## Computed density, volume per atom, formation energy and product of resistivity and mean free path for crystals that contain hafnium

This memo reports the density, volume per atom, formation energy and product of resistivity and mean free path of 16 crystals that contain hafnium. All values were calculated with PBEsol using VASP.

```
crystal           density (g/cm³)  volume per atom (Å³)  formation energy (eV/atom)  resistivity × mean free path (×10⁻¹⁶ Ω m²)
Hf3Ti (Imm2)                 11.9                20.383                        0.03                                        13.5
HfMoSi (P3m1)                 9.7                17.307                       −0.12                                        13.6
Hf2Cu (I4/mmm)               12.9                18.012                       −0.16                                        16.9
HfW2C3 (P-3m1)               14.9                10.798                       −0.27                                         8.8
HfMoSi (Fmmm)                10.6                15.869                       −0.55                                        13.6
Hf2VC3 (Immm)                11.1                11.092                       −0.75                                        12.7
HfTa2C3 (I4/mmm)             14.1                11.324                       −0.80                                         9.1
HfNbC2 (R-3m)                10.6                11.550                       −0.86                                        10.5
Hf2NbC3 (Immm)               11.4                11.757                       −0.92                                        12.3
HfC (rock salt)              13.0                12.207                       −1.03                                        27.3
HfTa2CN2 (P3m1)              14.6                10.971                       −1.19                                         6.7
Hf2CN (P-3m1)                13.5                11.815                       −1.37                                        13.8
ZrHfN2 (R3m)                  8.4                14.654                       −1.58                                        12.6
Hf3CN2 (I4/mmm)              13.7                11.625                       −1.71                                        10.2
LaHfN2 (R-3m)                10.3                13.912                       −1.78                                        13.4
HfF2 (I4/mmm)                10.0                11.969                       −2.21                                        10.8
```

The product of resistivity and mean free path ranges from 6.7 ×10⁻¹⁶ Ω m² for HfTa2CN2 to 27.3 ×10⁻¹⁶ Ω m² for HfC. A tendency is apparent: where the volume per atom is larger, the product of resistivity and mean free path is usually larger as well. This does not hold for Hf3Ti and HfC. The volume per atom is 20.383 Å³ for Hf3Ti and 12.207 Å³ for HfC, whereas the product of resistivity and mean free path is 13.5 ×10⁻¹⁶ Ω m² for Hf3Ti and 27.3 ×10⁻¹⁶ Ω m² for HfC, so that the product of resistivity and mean free path of Hf3Ti is smaller. Despite closely similar values of volume per atom (12.207 Å³ for HfC, 11.969 Å³ for HfF2), the product of resistivity and mean free path is 27.3 ×10⁻¹⁶ Ω m² for HfC and 10.8 ×10⁻¹⁶ Ω m² for HfF2.